The table below lists the elastic constant C33 and Young's modulus of 9 crystals of space group P-6m2, all calculated with PET-OMat-S in UPET. Some of these crystals exist only on paper, and calculations of this kind do not show whether all of them can be made.

```
crystal     C33 (GPa)  Young's modulus (GPa)
InNi4Ge        281.09                  90.28
VCo2MoSb4      202.73                 148.94
Mn3Pd          192.18                 128.01
LiLu2ZnIn2      75.39                  74.19
AlW6SiC4       363.17                 298.34
Ni2BiAs        133.74                  76.95
Ta2W3CN4       596.00                 384.09
CoNi4Pd5       287.05                 156.90
FeNiIr2        460.26                 317.73
```

- The Young's modulus ranges from 74.19 GPa for LiLu2ZnIn2 up to 384.09 GPa for Ta2W3CN4.
- There is a tendency, rather than a strict rule, for a higher Young's modulus to accompany a higher elastic constant C33.
- The trend does not hold for VCo2MoSb4 and InNi4Ge. Although the Young's modulus of VCo2MoSb4 is higher (148.94 GPa against 90.28 GPa), its elastic constant C33 of 202.73 GPa is lower than the 281.09 GPa of InNi4Ge.